Volume per atom, density and density of states near the Fermi level in a set of crystals that contain tantalum

Using CP2K with optB88-vdW, we calculated the volume per atom, density and density of states near the Fermi level for 7 crystals that contain tantalum. The table shows what came out. We list the mean atomic mass for reference. It is worked out from the formula, not from the calculations.

```
crystal            volume per atom (Å³)  mean atomic mass (u)  density (g/cm³)  DOS within 0.2 eV of the Fermi level (states/eV per atom)
TaNb2P3 (Amm2)                    16.25                    77            7.827                                                        0.2
TaWTe2Se2 (P-6m2)                 24.93                   130            8.635                                                        0.5
TaSi (Cmmm)                       15.91                   105           10.907                                                        0.4
TaNbN2 (Pmm2)                     10.99                    75           11.402                                                        0.1
Ta3Ge (Pm-3n)                     17.37                   154           14.710                                                        1.1
Ta2C (CdI2 type)                  13.89                   125           14.898                                                        0.2
Ta2ReW3 (Cmm2)                    16.50                   183           18.446                                                        0.5
```

- TaWTe2Se2 has the largest volume per atom here, 24.93 Å³, while TaNbN2 has the smallest volume per atom, 10.99 Å³.
- Crystals with a larger volume per atom mostly have a higher density of states near the Fermi level as well.
- The tendency does not hold everywhere. Compare TaNb2P3 and TaSi: the volume per atom is 16.25 Å³ for TaNb2P3 and 15.91 Å³ for TaSi, while the density of states near the Fermi level is 0.2 states/eV per atom for TaNb2P3 and 0.4 states/eV per atom for TaSi, so the density of states near the Fermi level of TaNb2P3 is lower.